Crystals that contain aluminium compared by density and volume per atom

For this comparison I took 7 crystals that contain aluminium and calculated their density and volume per atom with PBEsol, using VASP 6.6.1.

| crystal | structure | density (g/cm³) | volume per atom (Å³) |
|---|---|---|---|
| TiAl3C3 | P6_3/mmc | 3.599 | 10.87 |
| AlIn5P6 | Pmm2 | 4.449 | 24.47 |
| AlGa2In2As5 | C2 | 5.155 | 24.82 |
| KAlRu2O6 | Imm2 | 5.677 | 10.65 |
| AlCuAg2 | P2/m | 8.544 | 14.88 |
| Al6Co2CuPt3 | Pmm2 | 9.794 | 13.12 |
| AlAgPtRu | P-43m | 12.245 | 14.61 |

The volumes per atom range from 10.65 Å³ for KAlRu2O6 up to 24.82 Å³ for AlGa2In2As5. In this table I find no clear connection between the density and the volume per atom. A crystal's density is its mean atomic mass over its volume per atom. If the mass is given in u and the volume in Å³, a factor of 1.6605 converts the result to g/cm³.